### Distance to the site's neighbours, change in volume per atom and density of states near the Fermi level across a set of point defects in crystals that contain molybdenum

Each row of the table belongs to one of 18 point defects in crystals that contain molybdenum and gives distance to the site's neighbours, change in volume per atom and density of states near the Fermi level, calculated with PBE in the unnamed code.

| crystal | crystal structure | defect | mean distance to neighbours (Å) | change in volume (%) | DOS within 0.4 eV of the Fermi level (states/eV per atom) |
|---|---|---|---|---|---|
| ReMoO6 | P4mm | Ta-doped, cell of 32 atoms | 1.991 | 1.8 | 0.164 |
| MoSiC2 | P3m1 | 25% Nb | 2.118 | 1.4 | 0.316 |
| TiMoN2 | P6_3/mmc | V-doped, cell of 32 atoms | 2.141 | −0.7 | 0.577 |
| WMoN2 | P3m1 | C-doped, cell of 32 atoms | 2.172 | 0.2 | 0.371 |
| W2MoN3 | R32 | 12.5% Ta | 2.194 | 0.5 | 0.537 |
| Mo5B6 | Cmmm | 20% V | 2.301 | −2.3 | 0.427 |
| HfMoC2 | P-3m1 | Nb-doped, cell of 36 atoms | 2.308 | −0.7 | 0.467 |
| TaMoN2 | P-3m1 | 4.17% P | 2.364 | 2.2 | 0.419 |
| W2MoSi6 | Fmmm | Cr-doped, cell of 27 atoms | 2.584 | −1.2 | 0.145 |
| ZrWMo2Si4 | Pmm2 | Ta-doped, cell of 32 atoms | 2.623 | 0.4 | 0.515 |
| WMoSi2Ge2 | Cmmm | Al-doped, cell of 36 atoms | 2.684 | −0.1 | 0.209 |
| W2Mo5 | C2/m | Cr-doped, cell of 28 atoms | 2.714 | −0.8 | 0.612 |
| Mo | bcc | Ni-doped, cell of 32 atoms | 2.744 | −0.8 | 0.728 |
| Mo5Ge3 | I4/mcm | 16.7% In | 2.762 | 3.3 | 0.630 |
| WMo4 | C2/m | 12.5% Ta | 2.768 | 1.3 | 0.541 |
| Al5Mo | R-3c | 3.33% Ga | 2.812 | 0.1 | 0.252 |
| Ti3Al2Mo3C4 | P3m1 | 12.5% Sn | 2.941 | 0.9 | 0.449 |
| TiTaMo4 | Amm2 | Nb-doped, cell of 36 atoms | 2.953 | 0.3 | 0.684 |

Looking at the change in volume per atom alone, the range runs from −2.3 % for Mo5B6 with 20% V to 3.3 % for Mo5Ge3 with 16.7% In. No clear link between the change in volume per atom and the density of states near the Fermi level can be seen here.